The following table gives the mean nearest-neighbour distance and formation energy of 12 crystals that contain copper. Every value in it was calculated with r2SCAN in VASP.

```
crystal         structure  mean nearest-neighbour distance (Å)  formation energy (eV/atom)
Ba2LuCu3O6         P4/mmm                               2.0700                       −2.14
ScTlCu2O4           P-6m2                               1.9189                       −1.63
Al3CuAs2Se2         P-4m2                               2.4312                       −0.69
BaCu2As2           I4/mmm                               2.6452                       −0.62
InCuSeS        I2_12_12_1                               2.3865                       −0.60
Cu2SiS3                Cc                               2.1744                       −0.56
Y2Ga8Cu            P4/mmm                               2.7572                       −0.42
NiCu6Pt             P-6m2                               2.5358                       −0.04
Ti2Ta2Cu5Ag          P4mm                               2.6310                        0.05
In2CuSn3         P6_3/mmc                               2.8345                        0.08
CuAg2Sn3             R-3c                               2.7283                        0.10
TiCuMo       half-Heusler                               2.5953                        0.95
```

If I compare two crystals from the table, the one with the larger mean nearest-neighbour distance more often than not has the higher formation energy. I would point to Y2Ga8Cu and TiCuMo as a case that goes against this. Although Y2Ga8Cu has the larger mean nearest-neighbour distance (2.7572 Å, compared with 2.5953 Å), its formation energy (−0.42 eV/atom) is lower than that of TiCuMo (0.95 eV/atom). If we sort the table by formation energy, Ba2LuCu3O6 comes at one end with −2.14 eV/atom and TiCuMo at the other with 0.95 eV/atom.